Data for point defects in crystals that contain silicon: calculated outward shift of the neighbours and maximum shift of a host atom

We calculated the outward shift of the neighbours and maximum shift of a host atom of 19 point defects in crystals that contain silicon with Tersoff. The calculations were run in LAMMPS 22 Jul 2025, and the results are collected in the table below.

```
crystal  crystal structure                                              defect  mean outward shift of neighbours (Å)  max. shift of a host atom (Å)
SiGe4                 Imm2          Ge vacancy (site 3 of 5), cell of 29 atoms                                 −0.50                          1.164
Si4Ge                  R3m   Si-on-Ge antisite (site 2 of 2), cell of 40 atoms                                 −0.03                          0.039
SiGe                    Cm   Ge-on-Si antisite (site 6 of 6), cell of 48 atoms                                  0.03                          0.034
SiGe3                   Cm          Ge vacancy (site 1 of 9), cell of 35 atoms                                  0.10                          0.098
SiGe7                 P3m1          Ge vacancy (site 6 of 7), cell of 31 atoms                                  0.09                          0.107
Si9Ge                   Cm   Ge-on-Si antisite (site 2 of 9), cell of 30 atoms                                  0.03                          0.035
SiO2                P6_322           O vacancy (site 2 of 2), cell of 35 atoms                                 −0.39                          0.465
Si5Ge                I-4m2          Si vacancy (site 2 of 3), cell of 29 atoms                                  0.22                          0.244
Si13Ge3                 Cm         Si vacancy (site 9 of 13), cell of 31 atoms                                  0.19                          0.824
Si3Ge5               P-43m  Si-on-Ge antisite (next to 4 Ge), cell of 32 atoms                                 −0.03                          0.033
Si3Ge4                 R3m          Si vacancy (site 2 of 6), cell of 41 atoms                                  0.18                          0.273
SiGe2                 P3m1          Si vacancy (site 2 of 2), cell of 23 atoms                                  0.13                          0.157
Si9Ge5                  Cm          Ge vacancy (site 1 of 5), cell of 27 atoms                                 −0.29                          0.968
Si5Ge3                  Cm          Ge vacancy (site 2 of 3), cell of 31 atoms                                  0.18                          0.234
Si7Ge                I-42m          Si vacancy (site 1 of 3), cell of 31 atoms                                  0.18                          0.182
SiC                 P6_3mc    C-on-Si antisite (site 1 of 2), cell of 32 atoms                                 −0.19                          0.210
Si7Ge3                  Cm          Si vacancy (site 3 of 7), cell of 29 atoms                                  0.21                          0.252
Si2Ge                   Cm          Ge vacancy (site 4 of 4), cell of 35 atoms                                  0.18                          0.232
Si3Ge                 P3m1         Si vacancy (site 6 of 12), cell of 47 atoms                                  0.26                          0.290
```

Of the crystals listed, the Ge vacancy in SiGe4 has the largest maximum shift of a host atom, at 1.164 Å, and the Si-on-Ge antisite in Si3Ge5 has the smallest maximum shift of a host atom, at 0.033 Å. In this table the outward shift of the neighbours and the maximum shift of a host atom show no clear relation to each other.